Listed here are 9 films with (110) faces that contain ruthenium with their mean nearest-neighbour distance and surface energy. All values were calculated with PET-OMAD-S in UPET.

| crystal | crystal structure | film | mean nearest-neighbour distance (Å) | surface energy (J/m²) |
|---|---|---|---|---|
| Ta3Ru(110) | P4/mmm | 9.0 Å | 2.68 | 2.720 |
| IrRuSi2(110) | P4/mmm | 19.0 Å | 2.48 | 0.952 |
| ZnRu2Si(110) | P4/mmm | 8.2 Å | 2.48 | 1.992 |
| AlRu(110) | CsCl type | 12.6 Å | 2.56 | 2.349 |
| TiRu(110) | CsCl type | 4.3 Å | 2.51 | 2.418 |
| AlGaRu2(110) | P4/mmm | 8.4 Å | 2.55 | 2.042 |
| Ru(110) | fcc | 13.2 Å | 2.59 | 3.172 |
| HfRu(110) | CsCl type | 6.8 Å | 2.72 | 2.389 |
| AlCuRu(110) | half-Heusler | 6.0 Å | 2.39 | 1.575 |

In general, a larger mean nearest-neighbour distance goes with a higher surface energy in this table, though not in every case. Compared with TiRu(110), AlRu(110) has the larger mean nearest-neighbour distance (2.56 Å against 2.51 Å), but its surface energy, 2.349 J/m², is lower than the 2.418 J/m² of TiRu(110). An exception of the same kind is HfRu(110) compared with Ru(110). Here HfRu(110) has the larger mean nearest-neighbour distance (2.72 Å against 2.59 Å for Ru(110)), and its surface energy is nevertheless lower (2.389 J/m² against 3.172 J/m²). Among these crystals, the largest mean nearest-neighbour distance belongs to HfRu(110), at 2.72 Å, and the smallest to AlCuRu(110), at 2.39 Å.